Crystals that contain oxygen, calculated minimum direct gap and mean nearest-neighbour distance

Listed are 16 crystals that contain oxygen with their minimum direct gap and mean nearest-neighbour distance, all computed at the PBE level in the unnamed plane-wave code.

| crystal | structure | minimum direct gap (eV) | mean nearest-neighbour distance (Å) |
|---|---|---|---|
| LiGaInCuO4 | P3m1 | 0.70 | 1.89 |
| Li7InO4 | C2/m | 1.31 | 1.87 |
| BaTi2PbO6 | R3m | 2.70 | 2.02 |
| TaInO4 | Cmmm | 2.46 | 2.02 |
| Sr2ZrHfO6 | P4mm | 3.76 | 2.19 |
| ZrHf2Pb3O9 | P-3m1 | 2.46 | 2.23 |
| NaCuO2 | C2/m | 0.88 | 1.99 |
| GaIn2BiO6 | R3 | 2.42 | 2.10 |
| ZnIn2O4 | spinel | 1.20 | 2.10 |
| Mg3HgO4 | P2/m | 0.20 | 2.18 |
| SrSn2PbO6 | Fm-3m | 1.06 | 2.23 |
| BaCdSeO | Pm | 0.39 | 2.44 |
| Li7BiO6 | R3 | 2.07 | 1.95 |
| ScAuO2 | R-3m | 1.99 | 2.08 |
| Lu2TaPO8 | Cm | 3.37 | 1.88 |
| LaTi2CuO6 | P4/mmm | 1.37 | 2.09 |

Of these crystals, BaCdSeO has the largest mean nearest-neighbour distance, at 2.44 Å, and Li7InO4 the smallest mean nearest-neighbour distance, at 1.87 Å. Knowing the mean nearest-neighbour distance says little here about the minimum direct gap. Similar mean nearest-neighbour distance does not imply similar minimum direct gap: LiGaInCuO4 and Lu2TaPO8 have 1.89 Å and 1.88 Å but 0.70 eV and 3.37 eV.